## Films with (100) faces compared by surface energy, electron affinity and minimum direct gap

Below, surface energy, electron affinity and minimum direct gap for 9 films with (100) faces. All of it was calculated in the unnamed code at the PBEsol level.

```
crystal         crystal structure    film  surface energy (J/m²)  electron affinity (eV)  minimum direct gap (eV)
SrCaO4(100)                  I422   4.9 Å                   1.01                   1.699                      2.4
SiO2(100)                P4_12_12   7.5 Å                   0.48                   2.368                      5.7
HfO2(100)                  Pca2_1   5.2 Å                   1.38                   3.335                      4.1
Ag3AsS4(100)               Pmn2_1   3.9 Å                   0.44                   4.114                      1.4
Zn4TeSe2S(100)              I-42m  11.4 Å                   0.86                   4.150                      0.8
SrBiIO2(100)                 Cmcm   8.8 Å                   0.92                   4.517                      1.1
CoSbS(100)                 Pmn2_1   3.6 Å                   0.90                   4.587                      0.3
Al3In2P5(100)                Imm2   6.0 Å                   0.91                   4.937                      0.7
ScTaO4(100)                  Cmmm   6.7 Å                   1.48                   5.648                      2.1
```

A larger electron affinity usually comes with a smaller minimum direct gap here, with some exceptions. The trend fails for ScTaO4(100) and Zn4TeSe2S(100). ScTaO4(100) leads in electron affinity, 5.648 eV to 4.150 eV, and yet its minimum direct gap of 2.1 eV is larger than the 0.8 eV of Zn4TeSe2S(100). SiO2(100) has the largest minimum direct gap in the table, 5.7 eV, while CoSbS(100) has the smallest, 0.3 eV.